The table below lists the formation energy and lattice parameter a of 6 crystals with the half-Heusler structure that contain antimony, as calculated with PET-OMat-S+D3(BJ) in UPET 0.3.1. The mean atomic mass given in the table is not a result of the calculations but follows directly from the formula.

| crystal | mean atomic mass (u) | formation energy (eV/atom) | a (Å) |
|---|---|---|---|
| TaFeSb | 119.52 | -0.329 | 5.893 |
| LuNiSb | 118.47 | -0.923 | 6.179 |
| NbRuSb | 105.25 | -0.377 | 6.134 |
| NbFeSb | 90.17 | -0.375 | 5.897 |
| TiCoSb | 76.19 | -0.705 | 5.819 |
| VFeSb | 76.18 | -0.238 | 5.721 |

The lattice parameter a ranges from 5.721 Å for VFeSb to 6.179 Å for LuNiSb. The lattice parameter a and the mean atomic mass rise together in most cases, though not in every pair of crystals. One departure concerns NbRuSb and TaFeSb. With a lattice parameter a of 6.134 Å, NbRuSb exceeds TaFeSb (5.893 Å), while its mean atomic mass, at 105.25 u, is lower than that of TaFeSb, at 119.52 u. The series VFeSb 5.721 Å, NbFeSb 5.897 Å, TaFeSb 5.893 Å, in which one element descends its group, shows a lattice parameter a that changes direction along the way. For TaFeSb and NbFeSb the lattice parameter a is practically the same (5.893 Å and 5.897 Å), whereas the mean atomic mass is not (119.52 u and 90.17 u). Of the crystals in the table, 3 contain iron. Their mean lattice parameter a is 5.837 Å, while that of the remaining crystals is 6.044 Å.